Calculations with r2SCAN in the unnamed code yield the minimum direct gap and density of 11 crystals that contain oxygen, which the table collects.

| crystal | structure | minimum direct gap (eV) | density (g/cm³) |
|---|---|---|---|
| Sc2Si2O7 | C2/m | 5.131 | 3.386 |
| CO2 | P3_121 | 7.213 | 3.423 |
| MgTeH2O5 | C2/c | 3.217 | 3.639 |
| Li2NbBiO6 | P4/m | 0.613 | 5.685 |
| WMoO6 | P4cc | 1.205 | 5.755 |
| LuAlGa2O6 | Cm | 3.136 | 6.168 |
| Sr2ZrHfO6 | Amm2 | 4.421 | 6.352 |
| SrSnO3 | I4/mcm | 2.568 | 6.377 |
| MgSn2TeO6 | Fm-3m | 2.648 | 6.443 |
| Zn2Cd3O5 | R-3m | 0.603 | 7.813 |
| RuWO4 | P-42_1m | 0.358 | 8.921 |

Of the crystals in the table, CO2 has the largest minimum direct gap, 7.213 eV, and RuWO4 the smallest minimum direct gap, 0.358 eV. In most cases, where the density is higher, the minimum direct gap is smaller. The tendency does not hold for Sr2ZrHfO6 and Li2NbBiO6. Although Sr2ZrHfO6 has a higher density (6.352 g/cm³, compared with 5.685 g/cm³), its minimum direct gap is larger: 4.421 eV against 0.613 eV. Not all of the crystals considered here are known to be obtainable, since calculations of this kind cannot decide the question, and some exist only on paper.